We look at 7 crystals that contain molybdenum. The table gives their Fermi velocity and density of states near the Fermi level. The values were calculated in GPAW with MS2. Before these calculations, the structures had been relaxed with r2SCAN. Unlike the other values, the mean atomic mass follows directly from the formula.

| crystal | mean atomic mass (u) | mean Fermi velocity (×10⁵ m/s) | DOS within 0.2 eV of the Fermi level (states/eV per atom) |
|---|---|---|---|
| RuMo2 (I4/mmm) | 97.7 | 4.3 | 1.2 |
| TaMoSi2 (R-3m) | 83.3 | 3.8 | 0.9 |
| TaMoSiC (R3m) | 79.2 | 3.9 | 0.8 |
| WMoC2 (Pmm2) | 76.0 | 4.9 | 0.2 |
| HfMoN2 (P4/mmm) | 75.6 | 4.8 | 0.6 |
| NbMoSiC (R3m) | 57.2 | 3.6 | 0.8 |
| TiMoSi2 (Pmm2) | 50.0 | 5.6 | 0.4 |

Sort the crystals by density of states near the Fermi level. The Fermi velocity then mostly falls. So a higher density of states near the Fermi level tends to mean a lower Fermi velocity. RuMo2 has a higher density of states near the Fermi level than NbMoSiC (1.2 states/eV per atom against 0.8 states/eV per atom). Yet its Fermi velocity is higher: 4.3 ×10⁵ m/s against 3.6 ×10⁵ m/s. Of all the crystals, TiMoSi2 has the highest Fermi velocity. It is 5.6 ×10⁵ m/s. At the other end stands NbMoSiC, with 3.6 ×10⁵ m/s.